The table below lists the change in volume per atom and distance to the site's neighbours of 15 point defects in crystals that contain carbon, as calculated with r2SCAN in the unnamed plane-wave code.

| crystal | crystal structure | defect | change in volume (%) | mean distance to neighbours (Å) |
|---|---|---|---|---|
| LaNbInC | P6_3mc | 25% Al | −1.462 | 3.38 |
| Na2MgC2O6 | R-3 | Cl-doped, cell of 44 atoms | 6.867 | 2.42 |
| ZrHfCO | R3m | N-doped, cell of 28 atoms | −0.131 | 2.33 |
| Zr5Sn2C3 | R-3m | N-doped, cell of 30 atoms | −0.626 | 2.33 |
| Si4GeC2 | R3m | As-doped, cell of 42 atoms | 0.373 | 2.31 |
| Zr5C3N2 | R-3m | Nb-doped, cell of 30 atoms | −0.906 | 2.28 |
| Hf2TiC3 | I4/mmm | N-doped, cell of 30 atoms | −0.428 | 2.28 |
| Zr3NbC2N2 | R-3m | Mo-doped, cell of 32 atoms | −0.563 | 2.26 |
| Ti3AlC | Pm-3m | Nb-doped, cell of 40 atoms | 0.379 | 2.16 |
| Ta5NbC3 | Cm | 10% V | −1.572 | 2.09 |
| HfSiC2 | P3m1 | Ga-doped, cell of 32 atoms | 1.102 | 2.08 |
| Ga2Mo2C | P6_3/mmc | 6.25% V | −0.748 | 2.03 |
| NbSiC2 | P3m1 | Mo-doped, cell of 32 atoms | −0.864 | 2.02 |
| Ge3C | P2/m | 25% P | 6.545 | 1.84 |
| MnCN2 | R-3m | O-doped, cell of 32 atoms | −0.124 | 1.21 |

Comparing the distance to the site's neighbours with the change in volume per atom across the table reveals no consistent pattern. The change in volume per atom is largest for Cl-doped Na2MgC2O6, at 6.867 %, and smallest for Ta5NbC3 with 10% V, at −1.572 %.